**Elastic constant C12, Debye temperature, volume per atom and elastic constant C33 of crystals that contain gallium: Calculated Values**

The table lists the elastic constant C12, Debye temperature, volume per atom and elastic constant C33 of 10 crystals that contain gallium, calculated with r2SCAN in GPAW.

```
crystal     structure  C12 (GPa)  elastic Debye temperature (K)  volume per atom (Å³)  C33 (GPa)
Ga3InSb3As       P3m1       36.4                            253                 28.74      121.3
GaIn3H12         R-3m       14.7                            383                 15.60       69.7
Ga2CdSnAs4      I-42m       48.0                            283                 25.46       96.3
HfZn3Ga3         R-3m       59.2                            328                 17.76      154.1
Ga5BAs6          P3m1       48.9                            366                 21.40      176.1
MnGa2          P4/mmm       -5.0                            385                 16.30      285.0
Ga3SbAs2        I-4m2       22.8                            316                 24.77      105.4
AlGaInAs3        P3m1       42.3                            319                 24.67      137.9
Ga2InSb3         P3m1       30.5                            237                 30.83       97.8
Ga2CdGeAs4      I-42m       49.6                            307                 24.02      100.3
```

At 30.83 Å³, the volume per atom of Ga2InSb3 is the largest in the set, and at 15.60 Å³, that of GaIn3H12 is the smallest. In most pairs, the crystal with the higher Debye temperature has the smaller volume per atom.

The tendency fails for Ga5BAs6 and HfZn3Ga3. Although Ga5BAs6 has the higher Debye temperature, 366 K against 328 K, its volume per atom of 21.40 Å³ is larger than the 17.76 Å³ of HfZn3Ga3. For the rest of the table the mean volume per atom is 20.74 Å³, compared with 28.11 Å³ for the 3 crystals that contain antimony.